Crystals that contain antimony: minimum direct gaps

For 10 crystals that contain antimony, the minimum direct gaps were computed at the PBE+D3(BJ) level with Quantum ESPRESSO 7.5. The table gives the results. Before these calculations, all structures were relaxed with a different method, PBEsol. The mean atomic mass is not a result of the calculations. It follows directly from the formula.

<table>
<tr><th>crystal</th><th>structure</th><th>mean atomic mass (u)</th><th>minimum direct gap (eV)</th></tr>
<tr><td>Al2InSb2As</td><td>I-4m2</td><td>81.2</td><td>0.4</td></tr>
<tr><td>In2SbCl</td><td>Pmn2_1</td><td>96.7</td><td>0.5</td></tr>
<tr><td>SbSe2</td><td>C2/c</td><td>93.2</td><td>0.2</td></tr>
<tr><td>CaMg2Sb2</td><td>P-3m1</td><td>66.4</td><td>1.4</td></tr>
<tr><td>Al4SbAs2P</td><td>Pm</td><td>51.3</td><td>0.8</td></tr>
<tr><td>Ca2SbBr</td><td>P-6m2</td><td>70.5</td><td>1.4</td></tr>
<tr><td>Al4Sb3P</td><td>P-4m2</td><td>63.0</td><td>0.8</td></tr>
<tr><td>CuSbC2O6</td><td>R-3</td><td>30.5</td><td>1.1</td></tr>
<tr><td>AlGa2Sb3</td><td>I-4m2</td><td>88.6</td><td>0.4</td></tr>
<tr><td>AlGaSbAs</td><td>R3m</td><td>73.3</td><td>0.4</td></tr>
</table>

The minimum direct gap and the mean atomic mass tend to move in opposite directions. Where the minimum direct gap is larger, the mean atomic mass is mostly lower. An exception appears between Ca2SbBr (minimum direct gap 1.4 eV, mean atomic mass 70.5 u) and Al4SbAs2P (minimum direct gap 0.8 eV, mean atomic mass 51.3 u). The minimum direct gap is larger for Ca2SbBr, but its mean atomic mass is higher.